Values of minimum direct gap, effective hole mass and effective electron mass are given for 7 crystals that contain oxygen. They were obtained from RPBE calculations run in VASP 6.6.1. All calculations use structures previously relaxed with r2SCAN. Mean atomic mass: computed from the formula, independent of the calculations.

```
crystal    structure  minimum direct gap (eV)  hole mass (mₑ)  electron mass (mₑ)  mean atomic mass (u)
LaNbO4          Cmmm                     2.46           1.354                 0.8                 49.30
RbCa4AsO3      P-6m2                     1.89           2.221                 0.4                 40.97
NaCa4AsO3      P-6m2                     1.18           2.517                 0.4                 34.02
YNbO4           Cmmm                     2.52           2.364                 0.9                 40.97
CsCa4AsO3      P-6m2                     2.06           2.101                 0.4                 46.24
Y2TaNbO8          C2                     4.02           1.847                 3.3                 48.30
Mg2GeSnO6         R3                     2.85           2.320                 0.3                 33.59
```

Extremes of effective electron mass: maximum 3.3 mₑ (Y2TaNbO8), minimum 0.3 mₑ (Mg2GeSnO6). A larger effective electron mass mostly goes with a higher mean atomic mass in these crystals. Counter to this, YNbO4 combines a larger effective electron mass than CsCa4AsO3 (0.9 mₑ against 0.4 mₑ) with a lower mean atomic mass (40.97 u against 46.24 u). The 3 crystals that contain niobium have a mean effective electron mass of 1.7 mₑ, the remaining ones 0.4 mₑ.